## Table of shear modulus and elastic constant C11 for crystals of the CsCl type

The shear modulus and elastic constant C11 listed here for 14 crystals of the CsCl type are calculated values (r2SCAN, the unnamed code). Mean atomic masses come from the chemical formulas, not from the calculations.

```
crystal,shear modulus (GPa),C11 (GPa),mean atomic mass (u)
FeCo,116.8,307.1,57.39
BePd,68.8,252.4,57.72
GaCo,83.3,263.3,64.33
NiGe,10.8,170.5,65.66
CoGe,37.9,265.3,65.78
CaCd,21.1,49.7,76.24
LaMg,20.4,45.0,81.61
FeSn,46.1,283.7,87.28
YRh,36.6,163.5,95.91
SrCd,16.8,42.4,100.02
YIn,23.2,70.6,101.86
AlIr,109.2,349.5,109.60
SrHg,18.4,54.8,144.11
AuPd,32.9,171.3,151.69
```

A higher shear modulus generally goes with a higher elastic constant C11 here, though not in every case. Not every pair fits. Although the shear modulus of CaCd is higher than that of NiGe (21.1 GPa, 10.8 GPa), its elastic constant C11, 49.7 GPa, is lower than the 170.5 GPa of NiGe. Mean shear modulus: 79.3 GPa for the 3 crystals that contain cobalt, 36.8 GPa for the remaining ones.